All values in the table are calculated. They cover the band gap and ionisation energy of 7 films with (001) faces and come from LDA runs in CP2K. Relaxation of the structures had been done with PBE ahead of these runs.

| crystal | crystal structure | film | band gap (eV) | ionisation energy (eV) |
|---|---|---|---|---|
| Sc2AlN3(001) | Immm | 18.5 Å | 0.6 | 3.68 |
| KSbSe2(001) | P2/c | 12.5 Å | 1.0 | 5.10 |
| MgZnO2(001) | I4_1/amd | 4.3 Å | 1.1 | 5.03 |
| Mg2ZnO3(001) | Immm | 9.1 Å | 1.1 | 4.57 |
| ScGaO3(001) | C2/m | 11.7 Å | 2.3 | 6.97 |
| NaVO3(001) | C2/c | 11.2 Å | 2.8 | 7.18 |
| Na2SO4(001) | Fddd | 6.2 Å | 4.3 | 7.16 |

Na2SO4(001) has the largest band gap in the table (4.3 eV), and Sc2AlN3(001) the smallest band gap (0.6 eV). On the whole, the band gap is larger where the ionisation energy is higher. Compare KSbSe2(001) and Mg2ZnO3(001): 5.10 eV against 4.57 eV for the ionisation energy, but 1.0 eV against 1.1 eV for the band gap, so the band gap of KSbSe2(001) is smaller despite its higher ionisation energy. Although their ionisation energies are close, at 7.18 eV for NaVO3(001) and 7.16 eV for Na2SO4(001), the band gaps differ clearly: 2.8 eV against 4.3 eV.